We calculated the Fermi velocity and mean nearest-neighbour distance of 6 crystals with the rock-salt structure with LDA, using the unnamed plane-wave code, and collected the results in the table. Unlike the other columns, the mean atomic mass comes from the chemical formula, not from the calculations.

| crystal | mean Fermi velocity (×10⁵ m/s) | mean nearest-neighbour distance (Å) | mean atomic mass (u) |
|---|---|---|---|
| InTe | 10.7 | 3.049 | 121.21 |
| CdTe | 6.1 | 2.965 | 120.00 |
| MnS | 5.7 | 2.399 | 43.50 |
| MnSe | 5.4 | 2.559 | 66.95 |
| MnTe | 4.9 | 2.738 | 91.27 |
| VSi | 3.7 | 2.395 | 39.51 |

There is a clear tendency in the table. Crystals whose Fermi velocity is higher usually have a mean nearest-neighbour distance that is larger. MnTe and MnS break the rule: MnS has a higher Fermi velocity (5.7 ×10⁵ m/s against 4.9 ×10⁵ m/s) and still a smaller mean nearest-neighbour distance (2.399 Å against 2.738 Å).